The table below lists the outward shift of the neighbours, maximum gap near the Fermi level, maximum shift of a host atom and defect formation energy of 11 cadmium vacancies in crystals that contain sulfur, calculated with PBE in VASP.

| crystal | crystal structure | defect | mean outward shift of neighbours (Å) | max. gap near the Fermi level (eV) | max. shift of a host atom (Å) | defect formation energy (eV) |
|---|---|---|---|---|---|---|
| Zn2Cd2TeS3 | Pmm2 | Cd vacancy (next to 2 S and 2 Te), cell of 31 atoms | −0.30 | 0.44 | 0.595 | 1.80 |
| Cd5HgTe3S3 | Pm | Cd vacancy (site 2 of 5), cell of 23 atoms | −0.32 | 0.30 | 1.235 | 2.18 |
| ZnCd4Te3S2 | R3m | Cd vacancy (next to 1 S and 3 Te), cell of 29 atoms | −0.30 | 0.21 | 0.366 | 2.19 |
| Cd5Te4S | R3m | Cd vacancy (site 4 of 5), cell of 29 atoms | −0.26 | 0.22 | 0.267 | 2.43 |
| Cd8Te6SeS | Pmm2 | Cd vacancy (next to 1 Se and 3 Te), cell of 31 atoms | −0.24 | 0.61 | 0.293 | 2.71 |
| ZnCdSeS | P3m1 | Cd vacancy (site 1 of 3), cell of 35 atoms | −0.28 | 0.73 | 0.336 | 2.80 |
| Cd4Hg2TeS5 | Cm | Cd vacancy (site 1 of 4), cell of 23 atoms | −0.05 | 0.53 | 0.206 | 3.37 |
| In2CdS4 | spinel | Cd vacancy, cell of 27 atoms | 0.00 | 1.07 | 0.042 | 3.71 |
| Lu2CdS4 | spinel | Cd vacancy, cell of 27 atoms | 0.06 | 1.56 | 0.060 | 3.85 |
| MgCdS2 | P3m1 | Cd vacancy, cell of 35 atoms | −0.03 | 1.90 | 0.102 | 4.21 |
| Cd2SeSO8 | Pm | Cd vacancy (site 2 of 2), cell of 23 atoms | 0.08 | 2.46 | 0.245 | 5.68 |

The defect formation energy ranges from 1.80 eV for the Cd vacancy in Zn2Cd2TeS3 to 5.68 eV for the Cd vacancy in Cd2SeSO8. On the whole, the outward shift of the neighbours follows the defect formation energy: where the defect formation energy is higher, the outward shift of the neighbours is usually larger too. Compare the Cd vacancy in Cd5HgTe3S3 with the Cd vacancy in Zn2Cd2TeS3. The defect formation energy is 2.18 eV for the Cd vacancy in Cd5HgTe3S3 and 1.80 eV for the Cd vacancy in Zn2Cd2TeS3, so it is higher for the Cd vacancy in Cd5HgTe3S3, yet the outward shift of the neighbours of the Cd vacancy in Cd5HgTe3S3, −0.32 Å, is smaller than the −0.30 Å of the Cd vacancy in Zn2Cd2TeS3. For the 6 crystals that contain tellurium, the defect formation energy averages 2.45 eV. The remaining crystals average 4.05 eV. The defects are neutral, and their energies refer to atoms exchanged with the pure elements.